Minimum direct gaps of crystals of three elements

The table that follows gathers 14 crystals of three elements together with their minimum direct gaps. The values are not measured but calculated, with HSE06 as implemented in VASP 6.6.1. The geometries come from an earlier relaxation with PBEsol. Unlike the other columns, the mean atomic mass requires no calculation of the kind described here, since it is fixed by the formula.

```
crystal,mean atomic mass (u),minimum direct gap (eV)
SnPb6S7 (R-3),113.31,0.56
LiAgSe (half-Heusler),64.59,1.27
AlIn2P3 (I-4m2),58.26,2.19
Na3LiS4 (P-6m2),25.52,2.31
TiPb3O5 (I4/mcm),83.27,2.65
Rb4HfSe4 (P-43m),92.92,3.59
LiMgN (half-Heusler),15.08,3.64
LiScS2 (R-3m),29.00,3.67
TiSn2O6 (C2),42.36,4.68
NaLiBr2 (P4/mmm),47.43,5.75
ZrHfO4 (P2_1),55.62,5.91
Mg2SiO4 (P-3m1),20.10,6.59
Si3GeO8 (R3m),23.74,6.64
Li2TiF6 (P4_2/mnm),19.53,6.70
```

Of the crystals in the table, Li2TiF6 has the largest minimum direct gap, 6.70 eV, and SnPb6S7 the smallest, 0.56 eV. I find that minimum direct gap and mean atomic mass tend to move in opposite directions: where the minimum direct gap is larger, the mean atomic mass is usually lower. I note an exception in ZrHfO4 and Na3LiS4. Although ZrHfO4 has a larger minimum direct gap (5.91 eV) than Na3LiS4 (2.31 eV), its mean atomic mass of 55.62 u is higher than the 25.52 u found for Na3LiS4. I find another exception in Rb4HfSe4 and AlIn2P3. With a minimum direct gap of 3.59 eV, Rb4HfSe4 exceeds AlIn2P3 (2.19 eV), but the mean atomic mass of Rb4HfSe4, 92.92 u, is higher than the 58.26 u found for AlIn2P3. The mean minimum direct gap is 2.18 eV for the 3 crystals that contain sulfur and 4.51 eV for all the others. The minimum direct gap hardly distinguishes Rb4HfSe4 from LiMgN, being 3.59 eV and 3.64 eV respectively. Their mean atomic mass does: 92.92 u for Rb4HfSe4, 15.08 u for LiMgN.